Below are the calculated density and volume per atom of 16 crystals of space group C2/m. The calculations used PBE as implemented in VASP. The mean atomic mass depends only on the formula of a crystal and is therefore not part of the calculated results.

```
crystal	mean atomic mass (u)	density (g/cm³)	volume per atom (Å³)
Ba3In2Sb4	125	5.52	37.72
Na4CuAuP2	52	4.13	20.85
IrSe2	117	9.72	19.95
Cu3Au4PdSn4	130	11.39	18.95
TiTaMo2	105	10.61	16.46
Pt6Si3Ge	133	14.06	15.68
Al3Cu	36	3.96	15.16
Zn13Fe	65	7.34	14.63
LiSc2AuO4	45	5.46	13.60
VW2Si6	65	8.08	13.41
ZrHf2CN2	81	11.14	12.13
YSc4Al2N7	30	4.44	11.24
TiSiSn2O8	37	5.60	10.91
ZrTi5N6	35	5.70	10.07
TiGe3O8	33	5.45	10.00
Li5TaO5	27	4.49	9.95
```

There is a general tendency for a higher mean atomic mass to go with a larger volume per atom. A departure from this pattern is seen for Pt6Si3Ge and Na4CuAuP2. Their mean atomic masses are 133 u and 52 u, so Pt6Si3Ge has the higher mean atomic mass, but the volumes per atom are 15.68 Å³ and 20.85 Å³, so the volume per atom of Pt6Si3Ge is smaller. Of all the entries, Ba3In2Sb4 reaches the largest volume per atom and Li5TaO5 the smallest, with 37.72 Å³ and 9.95 Å³ respectively. The mean volume per atom is 11.12 Å³ for the 4 crystals that contain oxygen and 17.19 Å³ for all other entries. Whether every crystal considered here can be made is not something these calculations can establish, and some exist only on paper.